## Table of substitution energy and maximum atomic spin moment for point defects in crystals that contain nickel

The table lists substitution energy and maximum atomic spin moment for 15 point defects in crystals that contain nickel, calculated at the r2SCAN level with the unnamed code.

```
crystal,crystal structure,defect,substitution energy (eV),max. spin moment of an atom (μB)
TiNiO3,R-3,"Cr-doped, cell of 40 atoms",-1.55,2.395
FeNi4Pd2Pt,P4mm,"Al-doped, cell of 32 atoms",-1.48,3.280
FeNi,P4/mmm,"Al-doped, cell of 32 atoms",-0.84,2.951
Ni,fcc,"Nb-doped, cell of 27 atoms",-0.44,0.848
MnNiF6,R-3,"Sn-doped, cell of 32 atoms",0.02,2.662
Ni3Pt,Cu3Au type,"Cu-doped, cell of 32 atoms",0.08,0.941
AlNi,R-3m,"Fe-doped, +1.6% biaxial strain in the (0001) plane, cell of 32 atoms",0.77,2.383
Rb4Ni3Pd3S8,C2,"Ga-doped, cell of 36 atoms",0.85,0.782
FeNi3,Cu3Au type,"Au-doped, cell of 32 atoms",0.87,3.234
Ni2SiO4,spinel,"Cu-doped, cell of 28 atoms",1.45,1.685
NiCN2,Cmcm,"P-doped, cell of 32 atoms",2.11,1.541
NiBr2,–,"Te-doped, sheet, cell of 36 atoms",2.16,1.539
GeNi2O4,spinel,"Pb-doped, cell of 28 atoms",3.03,1.663
Ti2MnNiO6,R3,"Au-doped, cell of 40 atoms",3.83,3.975
NiO,R-3m,"Te-doped, cell of 28 atoms",6.16,1.599
```

The maximum atomic spin moments span 0.782 μB (Ga-doped Rb4Ni3Pd3S8) to 3.975 μB (Au-doped Ti2MnNiO6). Sorting by substitution energy does not bring the maximum atomic spin moments into any clear order.